The table below lists the calculated lattice parameter b, lattice parameter a and density of 9 crystals of space group Pmm2 that contain sulfur, obtained with r2SCAN+D3(BJ) in VASP. The mean atomic mass is not a calculated result: it follows directly from the formula.

| crystal | b (Å) | mean atomic mass (u) | a (Å) | density (g/cm³) |
|---|---|---|---|---|
| TaMoSn2S8 | 12.04 | 64 | 3.422 | 5.0 |
| Ta2VMoS8 | 12.15 | 64 | 3.249 | 5.7 |
| NbReMo2S8 | 11.94 | 61 | 3.235 | 5.6 |
| NbReW2S8 | 11.99 | 75 | 3.235 | 7.0 |
| NbW2MoS8 | 12.20 | 68 | 3.213 | 6.2 |
| TaW2MoS8 | 12.25 | 75 | 3.211 | 6.8 |
| ReWMo2S8 | 12.31 | 68 | 3.164 | 6.3 |
| VW2MoS8 | 12.18 | 64 | 3.170 | 6.0 |
| VW3S8 | 12.19 | 72 | 3.169 | 6.7 |

Next, set lattice parameter b against lattice parameter a. On the whole, the crystals with a larger lattice parameter b are those with a smaller lattice parameter a. TaMoSn2S8 runs against this trend. Its lattice parameter b is larger than that of NbReMo2S8 (12.04 Å against 11.94 Å), yet its lattice parameter a is larger (3.422 Å against 3.235 Å). Likewise, compare NbW2MoS8 with VW2MoS8. The lattice parameter b of NbW2MoS8 is larger (12.20 Å versus 12.18 Å), and still its lattice parameter a of 3.213 Å is larger than that of VW2MoS8, which is 3.170 Å. Consider the series VW2MoS8 12.18 Å, NbW2MoS8 12.20 Å, TaW2MoS8 12.25 Å. One element is replaced by the next heavier member of its group each time, and each step raises the lattice parameter b. Splitting the table helps. For the 3 crystals that contain niobium, the mean lattice parameter b is 12.04 Å, and for the remaining ones it is 12.19 Å. At the top of the range stands ReWMo2S8, with a lattice parameter b of 12.31 Å. At the bottom stands NbReMo2S8, with 11.94 Å.